Results for films that contain aluminium: surface energy and mean nearest-neighbour distance

Every value in the table below is a calculated one: UPET 0.3.1 was used with PET-OMAD-S to obtain the surface energy and mean nearest-neighbour distance of 15 films that contain aluminium.

```
crystal	crystal structure	film	surface energy (J/m²)	mean nearest-neighbour distance (Å)
AlAg(11-20)	R-3m	7.3 Å	1.147	2.7084
TiAlAgRu(110)	F-43m	8.9 Å	1.617	2.5703
TiAl2N3(010)	Pmmn	4.1 Å	1.489	2.0053
Al2GaInO6(10-10)	P-3m1	5.4 Å	1.003	1.8659
Al6Cu(100)	C2/m	8.9 Å	1.097	2.6553
Al2Cd(100)	I4/mmm	9.1 Å	0.805	2.8119
Al3Sb2P(100)	I-4m2	10.6 Å	0.655	2.5016
ZnAlGa(0001)	R-3m	6.9 Å	0.650	2.5421
ScAlInN3(11-20)	P3m1	9.4 Å	2.142	2.0513
NaAlSeS(11-20)	R3m	12.6 Å	0.488	2.4789
AlGa4InAs6(010)	Cm	6.1 Å	0.634	2.4610
Al2Pt(111)	antifluorite	13.6 Å	1.201	2.5213
ZnAl4Cu(100)	I422	9.1 Å	1.143	2.5034
AlGa2SbP2(100)	I-4m2	8.1 Å	0.715	2.3914
Al3GaSb2P2(11-20)	R3m	6.2 Å	0.657	2.4569
```

The surface energy ranges from 0.488 J/m² for NaAlSeS(11-20) up to 2.142 J/m² for ScAlInN3(11-20). There is no obvious tendency connecting mean nearest-neighbour distance and surface energy in this table, so one cannot be used to guess the other. It helps to split the table in two. Of the crystals, 5 contain gallium, and their mean surface energy is 0.732 J/m², whereas the other crystals have a mean of 1.178 J/m².